## Crystals of space group Pm-3m: formation energy, mean nearest-neighbour distance, density and density of states near the Fermi level

This screening covers 7 crystals of space group Pm-3m. For each crystal, the formation energy, mean nearest-neighbour distance, density and density of states near the Fermi level were computed at the r2SCAN+SOC level using the unnamed code.

| crystal | formation energy (eV/atom) | mean nearest-neighbour distance (Å) | density (g/cm³) | DOS within 0.2 eV of the Fermi level (states/eV per atom) |
|---|---|---|---|---|
| Hf3TaC4 | -1.059 | 2.29 | 13.166 | 0.18 |
| TaNb3C4 | -0.697 | 2.24 | 9.397 | 0.35 |
| Zr3TaC4 | -0.991 | 2.32 | 8.359 | 0.19 |
| GaCu3N | 0.301 | 2.13 | 7.462 | 0.36 |
| Ti3TaC4 | -1.028 | 2.18 | 7.440 | 0.21 |
| GaCd3N | 0.488 | 2.48 | 7.291 | 0.54 |
| Zn3GaN | 0.366 | 2.24 | 6.571 | 0.42 |

Crystals with a higher density of states near the Fermi level tend to have a lower density. The trend is not strict. An example against the trend is TaNb3C4. Its density of states near the Fermi level of 0.35 states/eV per atom exceeds the 0.19 states/eV per atom of Zr3TaC4. Its density of 9.397 g/cm³ is nonetheless higher than that of Zr3TaC4, which is 8.359 g/cm³. The density grows steadily along Ti3TaC4 7.440 g/cm³, Zr3TaC4 8.359 g/cm³, Hf3TaC4 13.166 g/cm³. Only one element changes, moving down a single group.